I ran r2SCAN calculations in VASP for 8 crystals with the fluorite structure, and the table gives their minimum direct gaps. I took the structures from an earlier relaxation with PBE. The mean atomic mass is fixed by the formula of each crystal, so it is not an output of the calculations.

```json
[
  {"crystal": "HfO2", "minimum direct gap (eV)": 4.3, "mean atomic mass (u)": 70},
  {"crystal": "BaCl2", "minimum direct gap (eV)": 6.1, "mean atomic mass (u)": 69},
  {"crystal": "SiO2", "minimum direct gap (eV)": 2.6, "mean atomic mass (u)": 20},
  {"crystal": "ZrO2", "minimum direct gap (eV)": 4.2, "mean atomic mass (u)": 41},
  {"crystal": "TiO2", "minimum direct gap (eV)": 2.2, "mean atomic mass (u)": 27},
  {"crystal": "CaF2", "minimum direct gap (eV)": 8.0, "mean atomic mass (u)": 26},
  {"crystal": "BaF2", "minimum direct gap (eV)": 7.2, "mean atomic mass (u)": 58},
  {"crystal": "SnO2", "minimum direct gap (eV)": 1.8, "mean atomic mass (u)": 50}
]
```

At the top of the minimum direct gap range is CaF2 with 8.0 eV, and at the bottom is SnO2 with 1.8 eV. There is no clear trend linking the minimum direct gap to the mean atomic mass in these results. Along TiO2 2.2 eV, ZrO2 4.2 eV, HfO2 4.3 eV, where one element moves down its group, the minimum direct gap rises step by step. The mean minimum direct gap is 3.0 eV for the 5 crystals that contain oxygen and 7.1 eV for all other crystals in the table.